Calculated surface energy and work function of films with (101) faces that contain oxygen

The table that follows reports the surface energy and work function of 6 films with (101) faces that contain oxygen, each calculated with PBE in Quantum ESPRESSO.

| crystal | crystal structure | film | surface energy (J/m²) | work function (eV) |
|---|---|---|---|---|
| Li4WO4(101) | I4/m | 11.7 Å | 0.23 | 3.0 |
| CuO(101) | P4_2/mmc | 7.7 Å | 0.59 | 5.4 |
| LaCuSbO(101) | P4/nmm | 7.6 Å | 0.64 | 2.5 |
| Ca3Cu2Cl2O4(101) | I4/mmm | 11.5 Å | 0.71 | 5.1 |
| HfNbO4(101) | P4/mmm | 11.6 Å | 0.84 | 3.8 |
| HfWO4(101) | P4/mmm | 8.7 Å | 0.87 | 3.8 |

No clear connection between the work function and the surface energy emerges from these values. The values of the surface energy span from 0.23 J/m², found for Li4WO4(101), to 0.87 J/m², found for HfWO4(101).